Calculated values of the formation energy and band gap are reported for 10 crystals that contain hydrogen. All calculations were performed with VASP at the PBE level.

| crystal | structure | formation energy (eV/atom) | band gap (eV) |
|---|---|---|---|
| NaLi3H4 | Pm-3m | −0.30 | 3.471 |
| Rb3NaH4 | Pmmm | −0.12 | 2.389 |
| KCuTe2H2 | Pm | −0.17 | 0.935 |
| LaH3 | Fm-3m | −0.57 | 0.000 |
| TiMoH | Cm | −0.13 | 0.000 |
| Zr2Hf2H7O | Cmm2 | −0.85 | 0.000 |
| Al2H | R-3m | 0.27 | 0.000 |
| GaIn2H9 | P-3m1 | 0.31 | 0.000 |
| ZrSnH4 | R-3m | −0.05 | 0.000 |
| ZrFeH2 | Cmmm | −0.25 | 0.000 |

The band gaps are not ordered in any evident manner by the formation energies. The highest formation energy is found for GaIn2H9 (0.31 eV/atom), the lowest for Zr2Hf2H7O (−0.85 eV/atom).